Calculated values (WC, GPAW) of the net spin moments per atom are tabulated for 18 crystals that contain tin. Geometries: relaxed earlier with PBEsol. Mean atomic masses are taken from the formulas, not from the calculations.

| crystal | mean atomic mass (u) | net moment per atom (μB) |
|---|---|---|
| Co3Au3Sn2 (Amm2) | 125.6 | 0.52 |
| Fe6AuSn4 (R-3m) | 91.5 | 1.15 |
| FeCo2Sn (Heusler) | 73.1 | 1.33 |
| MnCo2Sn (Heusler) | 72.9 | 1.26 |
| TiMnCo4Sn2 (P4/mmm) | 72.0 | 0.86 |
| CaMnSn (P4/nmm) | 71.2 | 1.20 |
| Co4GeSn (Pmc2_1) | 71.2 | 0.42 |
| V3Mn3Sn2 (P-6m2) | 69.4 | 0.43 |
| V3Mn3Sn2 (Amm2) | 69.4 | 0.35 |
| Fe2SiSn (P-6m2) | 64.6 | 0.54 |
| Fe6Si3GeSn2 (P-6m2) | 60.8 | 0.51 |
| Mn6InSnC2 (P4/mmm) | 58.7 | 0.72 |
| Fe6Si3Ge2Sn (P3m1) | 56.9 | 0.53 |
| CoCu2SnS4 (Fmm2) | 54.1 | 0.00 |
| CoCu2SnS4 (I-42m) | 54.1 | 0.31 |
| FeCu2SnS4 (I-42m) | 53.7 | 0.46 |
| Sr2RuSnO6 (C2/m) | 49.1 | 0.20 |
| V2MoSnO8 (Immm) | 37.0 | 0.33 |

Where the net spin moment per atom is larger, the mean atomic mass is mostly higher too. Against the tendency, the mean atomic mass of CaMnSn is lower than that of Co3Au3Sn2 (71.2 u against 125.6 u), although CaMnSn has the larger net spin moment per atom (1.20 μB against 0.52 μB). Co3Au3Sn2 (net spin moment per atom 0.52 μB, mean atomic mass 125.6 u) and Fe6Si3Ge2Sn (net spin moment per atom 0.53 μB, mean atomic mass 56.9 u) match in the one property but not in the other. Averaged over the 3 crystals that contain copper, the net spin moment per atom is 0.26 μB. Over the remaining crystals it is 0.69 μB. The net spin moment per atom ranges from 0.00 μB for CoCu2SnS4 (Fmm2) to 1.33 μB for FeCo2Sn.

Calculations of this kind do not show whether all of these crystals can be made. Some of them exist only on paper.